Calculated phonon-limited resistivity at 300 K, basal-plane Drude plasma energy and Fermi velocity of crystals of three elements

The table lists the calculated phonon-limited resistivity at 300 K, basal-plane Drude plasma energy and Fermi velocity of 10 crystals of three elements. All values were obtained with PBEsol in the unnamed plane-wave code.

```
crystal	structure	resistivity from phonons at 300 K (μΩ cm)	basal-plane Drude plasma energy (eV)	mean Fermi velocity (×10⁵ m/s)
Ti2AlAg	P3m1	85	3.1	2.6
NiCu2Pt	P4/mmm	7	6.4	2.6
AgPt2Ru	P3m1	25	5.9	3.2
Zr2CN	R3m	21	3.9	4.5
TiTaC2	R3m	21	4.3	5.0
TiNbC2	R-3m	16	5.7	6.2
HfNbC2	R-3m	18	5.6	6.5
TaAlC2	R-3m	19	5.1	7.6
Zr2CN	P4/mmm	13	5.9	8.0
PdPtSn2	P-3m1	9	7.9	9.0
```

In general, a higher basal-plane Drude plasma energy is accompanied by a lower phonon-limited resistivity at 300 K. Counter to this tendency, the phonon-limited resistivity at 300 K of AgPt2Ru (25 μΩ cm) is higher than that of TaAlC2 (19 μΩ cm), even though the basal-plane Drude plasma energy of AgPt2Ru is higher (5.9 eV vs 5.1 eV).